Listed below are 8 elemental crystals with their density and volume per atom, all calculated with BLYP in VASP.

| crystal | structure | density (g/cm³) | volume per atom (Å³) |
|---|---|---|---|
| B | Pm-3m | 2.6 | 6.92 |
| B | P6_3/mmc | 2.2 | 8.01 |
| Si | Ia-3 | 2.4 | 19.56 |
| Mg | Fm-3m | 1.4 | 29.43 |
| Lu | Pm-3m | 8.5 | 34.37 |
| Na | Pm-3m | 0.9 | 41.03 |
| Ba | I4_1/amd | 3.5 | 65.44 |
| Cs | I4_1/amd | 1.8 | 125.17 |

Comparing density with volume per atom across the entries reveals no clear pattern. Mean atomic mass over volume per atom gives the density. For mass in u and volume in Å³, a factor of 1.6605 converts the result to g/cm³. Among all entries, Cs shows the largest volume per atom (125.17 Å³) and B (Pm-3m) the smallest (6.92 Å³). Volumes from BLYP are usually slightly larger than measured ones, which makes densities slightly too low.